**Calculated band gap and maximum atomic spin moment for crystals that contain oxygen**

The following table gives calculated band gap and maximum atomic spin moment for 7 crystals that contain oxygen. The calculations used rVV10+U and were carried out with VASP. The crystal structures were relaxed beforehand with PBE. The mean atomic mass is not a calculated result. It follows directly from the chemical formula.

```
crystal    structure  band gap (eV)  mean atomic mass (u)  max. spin moment of an atom (μB)
Cr2InBiO6         R3           1.64                    52                             2.990
Cr2BiSbO6         R3           0.98                    53                             3.006
TiNbV2O8          Pm           0.00                    31                             1.464
VWO4         P-42_1m           0.00                    50                             1.460
YCr2BiO6          R3           1.83                    50                             2.982
Cr2BiPO6          R3           1.36                    44                             2.945
Cr2BiAsO6         R3           1.28                    48                             2.970
```

A larger maximum atomic spin moment goes, for most of the crystals, with a higher mean atomic mass. The tendency does not hold for Cr2BiPO6 and VWO4. Although the maximum atomic spin moment of Cr2BiPO6 is larger (2.945 μB compared with 1.460 μB), its mean atomic mass, 44 u, is lower than that of VWO4, 50 u.